Using FLEUR with LDA, we calculated the density of states near the Fermi level and Fermi velocity of 7 crystals of space group R3m. The table summarizes the values. The calculations were performed on crystal structures previously relaxed with r2SCAN. The mean atomic mass is taken from the formula of each crystal and was not calculated.

```
crystal   DOS within 0.2 eV of the Fermi level (states/eV per atom)  mean Fermi velocity (×10⁵ m/s)  mean atomic mass (u)
VWPC                                                          0.512                            3.49                 69.44
VWCS                                                          0.721                            3.50                 69.71
TaSiC2                                                        0.390                            3.72                 58.26
ZrVCN                                                         0.458                            3.93                 42.05
ZrMoCN                                                        0.384                            4.88                 53.30
LaLuBiAs                                                      0.178                            5.46                149.45
HfTiCN                                                        0.313                            6.45                 63.09
```

In most cases, a higher density of states near the Fermi level goes together with a lower Fermi velocity. Comparing VWCS with VWPC shows an exception. The density of states near the Fermi level of VWCS is higher (0.721 states/eV per atom against 0.512 states/eV per atom), while its Fermi velocity is higher (3.50 ×10⁵ m/s against 3.49 ×10⁵ m/s). The mean Fermi velocity is 3.64 ×10⁵ m/s for the 3 crystals that contain vanadium, and 5.13 ×10⁵ m/s for all the others.